## Minimum direct gaps of crystals that contain carbon

The table lists the minimum direct gaps of 8 crystals that contain carbon, calculated with PBEsol+D3(BJ) in GPAW 26.7.0. Structural relaxation preceded the calculations and was done with HSE06+D3. The mean atomic mass is not a calculated result. It follows directly from the chemical formula.

```
crystal         structure  minimum direct gap (eV)  mean atomic mass (u)
CdH14C14N2Cl2O        P-1                     2.10                 12.05
CF4                  C2/c                     9.46                 17.60
SnH9C3Cl           P2_1/m                     4.70                 14.23
SiH9C3Cl           P2_1/m                     5.77                  7.76
CO2                  Pnma                     6.68                 14.67
PbH9C3Cl           P2_1/m                     3.94                 20.55
Te2C                 Pnma                     1.23                 89.07
HgH14C14N2Cl2O        P-1                     2.17                 14.64
```

In this set of crystals, minimum direct gap and mean atomic mass appear to be unrelated. The minimum direct gap ranges from 1.23 eV for Te2C to 9.46 eV for CF4.